### Effective electron mass and band gap of crystals that contain sulfur

Calculations with PBE+U in VASP give the effective electron mass and band gap of 15 crystals that contain sulfur, collected in the table below. The structures themselves come from an earlier relaxation with PBEsol. Unlike the other columns, the mean atomic mass needs no calculation, since the formula alone fixes it.

| crystal | electron mass (mₑ) | band gap (eV) | mean atomic mass (u) |
|---|---|---|---|
| HgPbSeS (P3m1) | 0.1 | 0.3 | 129.7 |
| Zn3CdSO3 (Pm) | 0.2 | 0.7 | 48.6 |
| ZnPbSeS (P3m1) | 0.4 | 0.8 | 95.9 |
| W3MoS12 (P4) | 0.4 | 0.9 | 64.5 |
| MgPbSeS (P3m1) | 0.4 | 1.1 | 85.6 |
| CdS (P6_3mc) | 0.1 | 1.2 | 72.2 |
| Zn4TeSe2S (Cm) | 0.1 | 1.2 | 72.4 |
| Zn3CdS2O2 (Amm2) | 0.2 | 1.4 | 50.6 |
| CdZnS2 (P3m1) | 0.2 | 1.5 | 60.5 |
| ZnBe3Se2S2 (R3m) | 0.4 | 1.8 | 39.3 |
| Li12Ga4SO11 (Amm2) | 0.5 | 1.8 | 20.4 |
| Cd2SeSO8 (Amm2) | 0.4 | 2.3 | 38.7 |
| ZnS (P6_3mc) | 0.2 | 2.6 | 48.7 |
| MgS (P6_3mc) | 0.3 | 3.5 | 28.2 |
| Mg2SeSO8 (Amm2) | 0.7 | 3.6 | 24.0 |

Looking at band gap alone, Mg2SeSO8 leads with 3.6 eV, and HgPbSeS trails with 0.3 eV. As a rule, the band gap falls as the mean atomic mass rises in this table. CdS and Zn3CdSO3 go against this tendency. CdS has the higher mean atomic mass (72.2 u against 48.6 u), yet its band gap is larger than that of Zn3CdSO3: 1.2 eV compared with 0.7 eV. A further case is ZnS set beside Li12Ga4SO11. Here the higher mean atomic mass belongs to ZnS, 48.7 u against 20.4 u, yet ZnS comes out with a band gap of 2.6 eV, which is larger than the 1.8 eV of Li12Ga4SO11. Among the 3 crystals that contain magnesium, the mean band gap is 2.7 eV. For all the others it is 1.4 eV. Whether all of these crystals can be made is a question such calculations do not answer, and a few exist only on paper.